The table below lists the Young's modulus, Poisson's ratio, longitudinal speed of sound and lattice parameter a of 6 crystals of space group P-43m. All values were calculated with Tersoff in LAMMPS.

| crystal | Young's modulus (GPa) | Poisson's ratio | longitudinal speed of sound (km/s) | a (Å) |
|---|---|---|---|---|
| Si7Ge | 134.0 | 0.2643 | 7.76 | 5.4590 |
| Si5Ge3 | 137.9 | 0.2419 | 6.78 | 5.5138 |
| SiGe7 | 138.9 | 0.2043 | 5.57 | 5.6276 |
| Si3Ge5 | 139.7 | 0.2213 | 6.10 | 5.5699 |
| Si7C | 177.8 | 0.2573 | 9.19 | 5.1388 |
| SiC7 | 803.4 | 0.1186 | 15.49 | 3.7767 |

The largest lattice parameter a belongs to SiGe7 (5.6276 Å), and the smallest to SiC7 (3.7767 Å). In this table, the ranking by longitudinal speed of sound is the exact reverse of the ranking by lattice parameter a, with no exceptions.